This memo collects calculated change in volume per atom and distance to the site's neighbours for 8 point defects in crystals that contain aluminium. The calculations were run with PET-OMat-S in UPET.

| crystal | crystal structure | defect | change in volume (%) | mean distance to neighbours (Å) |
|---|---|---|---|---|
| Sc7AlN8 | Cmmm | Mn-doped, cell of 32 atoms | -1.4 | 2.1836 |
| Al2PN | R3m | 12.5% S | -0.1 | 2.3378 |
| Cr4AlCuS8 | F-43m | Ni-doped, cell of 28 atoms | -1.1 | 2.3717 |
| AlIn2P3 | I-4m2 | Ga-doped, cell of 30 atoms | -1.5 | 2.4045 |
| AlRu | CsCl type | 3.7% Sc | 0.9 | 2.6996 |
| AlInSbP | Pmm2 | Cd-doped, cell of 32 atoms | 1.1 | 2.7067 |
| NbAl10Mo | R-3 | 10% Zn | 0.2 | 2.8281 |
| Al3Ga2Sb4As | R3m | 25% Hg | 1.4 | 2.8335 |

The change in volume per atom and the distance to the site's neighbours mostly move in the same direction. A crystal with a larger change in volume per atom usually also has a larger distance to the site's neighbours. Compare Al2PN with 12.5% S and Ga-doped AlIn2P3: the change in volume per atom is larger for Al2PN with 12.5% S (-0.1 % as opposed to -1.5 %), yet the distance to the site's neighbours of Al2PN with 12.5% S is smaller, at 2.3378 Å against 2.4045 Å. Of the crystals in the table, Al3Ga2Sb4As with 25% Hg has the largest change in volume per atom, at 1.4 %, and Ga-doped AlIn2P3 has the smallest, at -1.5 %.